**The densities of states near the Fermi level of crystals of two elements**

For 19 crystals of two elements I calculated the densities of states near the Fermi level with LDA+SOC, using Elk 10.4.9, and the following table sets out the results. The geometries used here come from an earlier relaxation with PBEsol, which is a different method. Unlike the other values, the mean atomic mass follows from the chemical formula and not from the calculations.

```
crystal    structure  mean atomic mass (u)  DOS within 0.2 eV of the Fermi level (states/eV per atom)
LaPb3     Cu3Au type                190.13                                                       0.66
LaBi       rock salt                173.94                                                       0.22
CdAu       CsCl type                154.69                                                       0.24
TaGe     zinc blende                126.79                                                       0.89
LaIn3     Cu3Au type                120.84                                                       0.53
TaP          WC type                105.96                                                       0.14
TaN        NiAs type                 97.48                                                       0.17
MnSb       NiAs type                 88.35                                                       1.01
YGa2          P6/mmm                 76.12                                                       0.42
NbP          WC type                 61.94                                                       0.26
NbN          WC type                 53.46                                                       0.12
NbN        NiAs type                 53.46                                                       0.20
ZrN        NiAs type                 52.62                                                       0.26
RuSi2       fluorite                 52.41                                                       0.74
AlGa            R-3m                 48.35                                                       0.41
Na3Cd          Fm-3m                 45.34                                                       0.43
AlCo       CsCl type                 42.96                                                       0.41
NbB2          P6/mmm                 38.18                                                       0.33
TiN        rock salt                 30.94                                                       0.40
```

I find the highest density of states near the Fermi level for MnSb, at 1.01 states/eV per atom, and the lowest for NbN (WC type), at 0.12 states/eV per atom. In this set, the mean atomic mass and the density of states near the Fermi level appear to vary independently of each other. ZrN and RuSi2 have nearly the same mean atomic mass (52.62 u and 52.41 u), but their density of states near the Fermi level differs clearly: 0.26 states/eV per atom against 0.74 states/eV per atom.